Calculations with SevenNet-0 in SevenNet 0.13.0 gave the change in volume per atom and distance to the site's neighbours of 14 point defects in crystals that contain aluminium, which are collected in this table.

| crystal | crystal structure | defect | change in volume (%) | mean distance to neighbours (Å) |
|---|---|---|---|---|
| AlAs | zinc blende | Eu-doped, cell of 54 atoms | 2.31 | 2.831 |
| Mn2Al5 | P4/mbm | 25% Zn | 4.80 | 2.787 |
| AlGaIn2S6 | R3 | Sn-doped, cell of 30 atoms | 0.48 | 2.714 |
| AlRh | CsCl type | 6.25% Mo | 0.97 | 2.679 |
| Al2Cu3Pt5 | C2/m | Co-doped, cell of 30 atoms | −0.94 | 2.664 |
| Al6Cu2Pt | P-3m1 | 16.7% Si | −2.67 | 2.495 |
| AlGa4As5 | R3m | Si-doped, cell of 30 atoms | −0.42 | 2.428 |
| Al4C3 | R-3m | As-doped, +1.5% biaxial strain in the (0001) plane, cell of 28 atoms | 2.72 | 2.376 |
| ScAlO3 | Pnma | 12.5% Hf | 0.88 | 2.261 |
| LiAlO2 | R-3m | P-doped, −0.75% biaxial strain in the (0001) plane, cell of 28 atoms | 6.61 | 2.248 |
| AlGa2N3 | P3m1 | 16.7% Zn | 1.25 | 2.065 |
| Al2O3 | R-3c | Pt-doped, cell of 40 atoms | 1.76 | 2.051 |
| GaAlN2 | P3m1 | 12.5% C | 0.91 | 1.994 |
| AlInCu2O4 | C2/m | 25% Pd | 1.10 | 1.974 |

In this set of crystals, the distance to the site's neighbours gave no clear indication of the change in volume per atom. The largest distance to the site's neighbours in the table, 2.831 Å, was found for Eu-doped AlAs. The smallest, 1.974 Å, was found for AlInCu2O4 with 25% Pd.